# Crystals that contain cobalt with their computed density of states near the Fermi level, degree of spin polarisation near the Fermi level and maximum atomic spin moment

We calculated the density of states near the Fermi level, degree of spin polarisation near the Fermi level and maximum atomic spin moment for 11 crystals that contain cobalt using BLYP in Quantum ESPRESSO 7.5, and the results are gathered in the table. The crystal structures were relaxed beforehand with PBEsol, a different method from the one used for the values here. Unlike the other columns, the mean atomic mass comes from the formula alone and needs no calculation.

| crystal | structure | DOS within 0.2 eV of the Fermi level (states/eV per atom) | degree of spin polarisation (%) | max. spin moment of an atom (μB) | mean atomic mass (u) |
|---|---|---|---|---|---|
| Fe3CoB4 | Pm | 0.7 | 74.00 | 1.21 | 34 |
| Mg2Fe3Co3C2 | P4mm | 0.7 | 70.06 | 1.36 | 42 |
| Co3Cu | P-6m2 | 1.0 | 67.67 | 1.65 | 60 |
| FeCoCuPd | Pmmm | 0.8 | 63.50 | 2.92 | 71 |
| ZnCo | P6/mmm | 0.7 | 39.92 | 1.34 | 62 |
| CoNiBi2O6 | P4mm | 0.4 | 36.72 | 0.73 | 63 |
| GaCo3Ge2 | P6/mmm | 0.9 | 30.48 | 0.16 | 65 |
| CoNiSb2O6 | P4mm | 0.4 | 16.76 | 0.70 | 46 |
| Al3CoNiRh | P4mm | 0.5 | 11.07 | 0.42 | 50 |
| Al2CoNi | P4/mmm | 0.6 | 5.20 | 0.44 | 43 |
| ScMnCo | Imma | 0.9 | 4.40 | 0.90 | 53 |

The maximum atomic spin moment mostly follows the degree of spin polarisation near the Fermi level. Crystals whose degree of spin polarisation near the Fermi level is higher generally show a larger maximum atomic spin moment. GaCo3Ge2 runs against this trend. Its degree of spin polarisation near the Fermi level is higher than that of ScMnCo (30.48 % against 4.40 %), yet its maximum atomic spin moment is smaller (0.16 μB against 0.90 μB). Among these crystals, 3 contain iron. Their mean maximum atomic spin moment is 1.83 μB, while the rest have a mean maximum atomic spin moment of 0.79 μB. The maximum atomic spin moment spans a range from 0.16 μB for GaCo3Ge2 up to 2.92 μB for FeCoCuPd, which mark the smallest and largest values in the set.